Using Quantum ESPRESSO at the PBEsol level, we have calculated the volume per atom, density of states near the Fermi level and elastic constant C44 of 11 crystals of space group F-43m. The results are collected in the table below.

| crystal | volume per atom (Å³) | DOS within 0.2 eV of the Fermi level (states/eV per atom) | C44 (GPa) |
|---|---|---|---|
| Na2CdPb | 24.64 | 0.18 | 23.4 |
| Li2AuSn | 16.65 | 0.25 | 53.4 |
| Be5Pd | 8.79 | 0.14 | 134.3 |
| Li2GaPd | 13.55 | 0.36 | 57.4 |
| LiMgPdSn | 16.58 | 0.27 | 69.7 |
| AlNiCu2 | 11.55 | 0.40 | 127.2 |
| Li2CuSn | 14.97 | 0.25 | 59.6 |
| Li2AgSn | 16.90 | 0.26 | 51.0 |
| Li2GaPt | 13.42 | 0.33 | 66.8 |
| Li2PdSb | 15.58 | 0.31 | 59.9 |
| Li2InRh | 15.03 | 0.35 | 50.3 |

In broad terms, the elastic constant C44 tends to be lower where the volume per atom is larger. Comparing LiMgPdSn with Li2GaPd illustrates a departure from the trend. With a volume per atom of 16.58 Å³ against 13.55 Å³, LiMgPdSn might be expected to follow the pattern, yet its elastic constant C44 of 69.7 GPa is higher than the 57.4 GPa found for Li2GaPd. No steady trend in the elastic constant C44 is found for Li2CuSn 59.6 GPa, Li2AgSn 51.0 GPa, Li2AuSn 53.4 GPa, whose members differ by one element from the same group. The highest elastic constant C44 in the table belongs to Be5Pd (134.3 GPa), and the lowest to Na2CdPb (23.4 GPa).